We ran PET-OMAD-S calculations in UPET on 7 crystals of space group Pc, and the table shows the resulting minimum optical phonon frequency, longitudinal speed of sound and shear modulus.

| crystal | min. optical phonon at Γ (cm⁻¹) | longitudinal speed of sound (km/s) | shear modulus (GPa) |
|---|---|---|---|
| TaNbBi2 | 42.5 | 3.7 | 42.61 |
| HfTiS4 | 67.4 | 4.9 | 37.59 |
| TaNbSb2 | 70.0 | 4.7 | 65.39 |
| TaNbP2 | 122.1 | 6.0 | 101.16 |
| HfWO4 | 125.5 | 5.7 | 88.73 |
| VMo3C2 | 141.5 | 7.3 | 135.91 |
| TaNbN2 | 151.2 | 6.9 | 194.12 |

Crystals with a higher minimum optical phonon frequency mostly have a higher longitudinal speed of sound as well, although the trend is not strict. The tendency does not hold for TaNbSb2 and HfTiS4. Although the minimum optical phonon frequency of TaNbSb2 is higher (70.0 cm⁻¹ against 67.4 cm⁻¹), its longitudinal speed of sound is lower than that of HfTiS4 (4.7 km/s against 4.9 km/s). The longitudinal speed of sound ranges from 3.7 km/s for TaNbBi2 up to 7.3 km/s for VMo3C2.